## Calculated maximum shift of a host atom and defect formation energy of gallium vacancies

The table lists the maximum shift of a host atom and defect formation energy of 20 gallium vacancies, calculated with PET-OMat-S+D3(BJ) in UPET.

```json
[
  {"crystal": "Ga4TeSe2S", "crystal structure": "P3m1", "defect": "Ga vacancy (site 3 of 4), cell of 31 atoms", "max. shift of a host atom (Å)": 1.567, "defect formation energy (eV)": 1.202},
  {"crystal": "Ga2In3As2P3", "crystal structure": "R3m", "defect": "Ga vacancy (next to 3 As and 1 P), cell of 29 atoms", "max. shift of a host atom (Å)": 0.259, "defect formation energy (eV)": 3.506},
  {"crystal": "Ga4SeS3", "crystal structure": "P3m1", "defect": "Ga vacancy (site 3 of 4), cell of 31 atoms", "max. shift of a host atom (Å)": 0.633, "defect formation energy (eV)": 3.155},
  {"crystal": "GaAlP2", "crystal structure": "Cm", "defect": "Ga vacancy (site 2 of 2), cell of 31 atoms", "max. shift of a host atom (Å)": 0.288, "defect formation energy (eV)": 4.459},
  {"crystal": "Ga7InSe8", "crystal structure": "Cm", "defect": "Ga vacancy (site 4 of 7), cell of 31 atoms", "max. shift of a host atom (Å)": 1.293, "defect formation energy (eV)": 2.161},
  {"crystal": "Ga3InSe4", "crystal structure": "P3m1", "defect": "Ga vacancy (site 3 of 3), cell of 31 atoms", "max. shift of a host atom (Å)": 0.860, "defect formation energy (eV)": 2.326},
  {"crystal": "Al3Ga2As2P3", "crystal structure": "Cm", "defect": "Ga vacancy (next to 2 As and 2 P), cell of 29 atoms", "max. shift of a host atom (Å)": 0.308, "defect formation energy (eV)": 3.966},
  {"crystal": "Ga2SeS", "crystal structure": "P-6m2", "defect": "Ga vacancy (next to 1 Ga and 3 S), cell of 31 atoms", "max. shift of a host atom (Å)": 0.652, "defect formation energy (eV)": 2.988},
  {"crystal": "GaN", "crystal structure": "zinc blende", "defect": "Ga vacancy, cell of 31 atoms", "max. shift of a host atom (Å)": 0.187, "defect formation energy (eV)": 7.713},
  {"crystal": "GaSBr", "crystal structure": "Pmmn", "defect": "Ga vacancy, cell of 23 atoms", "max. shift of a host atom (Å)": 1.156, "defect formation energy (eV)": 3.159},
  {"crystal": "AlGaIn2N4", "crystal structure": "I-42m", "defect": "Ga vacancy, cell of 31 atoms", "max. shift of a host atom (Å)": 0.333, "defect formation energy (eV)": 7.010},
  {"crystal": "GaS", "crystal structure": "R-3m", "defect": "Ga vacancy, +2.4% biaxial strain in the (0001) plane, cell of 51 atoms", "max. shift of a host atom (Å)": 1.201, "defect formation energy (eV)": 0.769},
  {"crystal": "Ga8Se7S", "crystal structure": "P1", "defect": "Ga vacancy (site 1 of 8), cell of 31 atoms", "max. shift of a host atom (Å)": 1.337, "defect formation energy (eV)": 2.153},
  {"crystal": "KGa3", "crystal structure": "I-4m2", "defect": "Ga vacancy (4-fold site), cell of 23 atoms", "max. shift of a host atom (Å)": 0.564, "defect formation energy (eV)": 0.706},
  {"crystal": "Ga3InP4", "crystal structure": "R3m", "defect": "Ga vacancy (site 3 of 3), cell of 31 atoms", "max. shift of a host atom (Å)": 0.305, "defect formation energy (eV)": 4.262},
  {"crystal": "GaP", "crystal structure": "zinc blende", "defect": "Ga vacancy, cell of 31 atoms", "max. shift of a host atom (Å)": 0.240, "defect formation energy (eV)": 4.382},
  {"crystal": "Ga5In3N8", "crystal structure": "P3m1", "defect": "Ga vacancy (site 1 of 5), cell of 47 atoms", "max. shift of a host atom (Å)": 0.347, "defect formation energy (eV)": 6.943},
  {"crystal": "GaInO3", "crystal structure": "R3c", "defect": "Ga vacancy, cell of 39 atoms", "max. shift of a host atom (Å)": 0.243, "defect formation energy (eV)": 8.874},
  {"crystal": "GaSb", "crystal structure": "zinc blende", "defect": "Ga vacancy, cell of 31 atoms", "max. shift of a host atom (Å)": 0.390, "defect formation energy (eV)": 1.561},
  {"crystal": "GaAlSb2", "crystal structure": "P3m1", "defect": "Ga vacancy (site 2 of 3), cell of 35 atoms", "max. shift of a host atom (Å)": 0.379, "defect formation energy (eV)": 2.067}
]
```

The extremes of maximum shift of a host atom are 1.567 Å for the Ga vacancy in Ga4TeSe2S and 0.187 Å for the Ga vacancy in GaN. As a rule, the maximum shift of a host atom is smaller for the crystals whose defect formation energy is higher.

Compare the Ga vacancy in Ga7InSe8 and the Ga vacancy in KGa3. The defect formation energy is 2.161 eV for the Ga vacancy in Ga7InSe8 and 0.706 eV for the Ga vacancy in KGa3, and the maximum shift of a host atom is 1.293 Å for the Ga vacancy in Ga7InSe8 and 0.564 Å for the Ga vacancy in KGa3. The crystal with the higher defect formation energy thus has the larger maximum shift of a host atom, against the tendency. Another deviation occurs between the Ga vacancy in GaSBr and the Ga vacancy in GaAlSb2. The defect formation energy is higher for the Ga vacancy in GaSBr (3.159 eV) than for the Ga vacancy in GaAlSb2 (2.067 eV), whereas the maximum shift of a host atom is larger for the Ga vacancy in GaSBr (1.156 Å) than for the Ga vacancy in GaAlSb2 (0.379 Å). Mean maximum shift of a host atom: 1.091 Å for the 6 crystals that contain sulfur, 0.428 Å for the rest.